Below are the maximum gap near the Fermi level, defect formation energy and maximum shift of a host atom of 14 point defects in crystals that contain lithium. None of these numbers are measured. They come from PBEsol calculations done in the unnamed code.

| crystal | crystal structure | defect | max. gap near the Fermi level (eV) | defect formation energy (eV) | max. shift of a host atom (Å) |
|---|---|---|---|---|---|
| Li2CrO4 | Cmcm | O vacancy (2-fold site), cell of 27 atoms | 1.936 | 3.27 | 1.321 |
| Cs2LiGaF6 | P-3m1 | Li interstitial, cell of 31 atoms | 6.018 | 1.17 | 0.553 |
| KLi4NbO5 | P-1 | O vacancy (site 4 of 5), cell of 43 atoms | 2.121 | 6.19 | 0.320 |
| Li2SnN2 | P-3m1 | Li vacancy, cell of 44 atoms | 2.067 | 2.35 | 0.291 |
| BaLiAgGeSe4 | I-4 | Li vacancy, cell of 31 atoms | 0.596 | 2.20 | 0.272 |
| LiGe2N3 | Cmc2_1 | Ge vacancy, cell of 35 atoms | 1.888 | 9.03 | 0.209 |
| LiH3C3N3ClO3 | R3m | O vacancy, cell of 27 atoms | 3.254 | 4.40 | 0.197 |
| NaLiNb2O6 | R3 | Li vacancy, cell of 39 atoms | 2.923 | 4.98 | 0.153 |
| LiAlO2 | P4_12_12 | Li vacancy, cell of 31 atoms | 4.594 | 5.36 | 0.150 |
| Li2TaNbO6 | R3 | Li vacancy (site 1 of 2), cell of 39 atoms | 3.293 | 5.16 | 0.145 |
| Li2MnO3 | C2/m | Li vacancy (site 2 of 3), cell of 35 atoms | 1.699 | 4.13 | 0.119 |
| Li5BrCl4 | I4/mmm | Br-on-Cl antisite (site 1 of 2), cell of 50 atoms | 5.700 | 0.45 | 0.119 |
| LiGdSe2 | R-3m | Gd-on-Li antisite, cell of 28 atoms | 0.719 | -0.96 | 0.096 |
| LiCl | Immm | Cl vacancy, +1.5% biaxial strain in the (110) plane, cell of 53 atoms | 3.908 | 4.64 | 0.017 |

Of all the entries, the Ge vacancy in LiGe2N3 comes out with the highest defect formation energy (9.03 eV) and the Gd-on-Li antisite in LiGdSe2 with the lowest (-0.96 eV). For these crystals, knowing the defect formation energy does not help much in guessing the maximum gap near the Fermi level.

All defects here are neutral. Their energies refer to atoms exchanged with the pure elements.